The table lists the outward shift of the neighbours and defect formation energy of 6 indium vacancies in crystals that contain nitrogen, as calculated with MACE-MPA-0 in MACE.

```
crystal  crystal structure                                                                defect  mean outward shift of neighbours (Å)  defect formation energy (eV)
Y3InN4                Cmmm                                          In vacancy, cell of 31 atoms                                  0.16                         3.002
ScInN2                P3m1  In vacancy, −2% biaxial strain in the (0001) plane, cell of 35 atoms                                  0.16                         3.295
InN               wurtzite                                          In vacancy, cell of 35 atoms                                  0.15                         4.470
Sc2InN3               C2/m                                          In vacancy, cell of 23 atoms                                  0.09                         2.725
InAlN2                P3m1                                          In vacancy, cell of 35 atoms                                  0.02                         4.921
In3AsPN               P3m1                   In vacancy (next to 1 As and 3 P), cell of 35 atoms                                 -0.44                         2.797
```

No clear relation between the outward shift of the neighbours and the defect formation energy is apparent in this table. Defect energies are stated for neutral defects, with atoms exchanged with the pure elements.